## Crystals that contain vanadium and their computed maximum atomic spin moments

I calculated the maximum atomic spin moments of 13 crystals that contain vanadium with LAK, using VASP, and put the results in the table below. I took the crystal structures from an earlier relaxation with r2SCAN and did not relax them again. The mean atomic mass in the table is taken from the formula and is not a calculation result.

```
crystal   structure  mean atomic mass (u)  max. spin moment of an atom (μB)
LiV2O5         Pmmn                    24                             0.581
Mg2VO3         Immm                    25                             2.541
V2AlO4         Imma                    28                             2.340
TiNbV2O8       P2/m                    31                             1.405
NbVO4          C2/c                    35                             1.770
Nb3VO8         Immm                    38                             2.192
Zr2VWO8        Cmmm                    45                             2.322
HfVO4       P-42_1m                    49                             1.074
HfVO4          Cmmm                    49                             1.020
HfVO4          R-3m                    49                             1.153
TaVO4        I4_1md                    49                             1.840
Hf2NbVO8        I-4                    52                             1.840
VPt4Ge        P-6m2                   151                             1.575
```

The maximum atomic spin moment tells you little about the mean atomic mass in this table. I don't see a consistent pattern. The maximum atomic spin moment ranges from 0.581 μB for LiV2O5 up to 2.541 μB for Mg2VO3.